Listed in the table are the mean nearest-neighbour distance and c-axis lattice thermal conductivity at 300 K of 12 crystals of three elements, computed with PET-OMat-S+D3(BJ) using the UPET 0.3.1 code.

\begin{tabular}{lrrr}
\hline
crystal & structure & mean nearest-neighbour distance (Å) & c-axis lattice thermal conductivity at 300 K (W/(m K)) \\
\hline
LaSCl & P4/nmm & 2.8769 & 2.62 \\
AlGaO3 & R3m & 1.8540 & 3.95 \\
Zn2CdO3 & P3m1 & 2.0102 & 5.04 \\
NbAlO4 & I-4m2 & 1.9338 & 7.94 \\
Mg4ZnO5 & I4/mmm & 2.1040 & 14.12 \\
Al2InAs3 & I-4m2 & 2.4905 & 14.20 \\
Al5GaAs6 & P3m1 & 2.4547 & 34.10 \\
AlAgO2 & P6\_3/mmc & 1.9685 & 37.51 \\
CoAgO2 & P6\_3/mmc & 1.9591 & 40.76 \\
GaIn3N4 & P6\_3mc & 2.0352 & 61.94 \\
InAlN2 & R3m & 1.9527 & 68.25 \\
Ga7InN8 & P3m1 & 1.9637 & 94.82 \\
\hline
\end{tabular}

We looked for a connection between c-axis lattice thermal conductivity at 300 K and mean nearest-neighbour distance in these data but found none that is clear. Ga7InN8 stands out with the highest c-axis lattice thermal conductivity at 300 K in the table (94.82 W/(m K)), while the lowest c-axis lattice thermal conductivity at 300 K belongs to LaSCl (2.62 W/(m K)).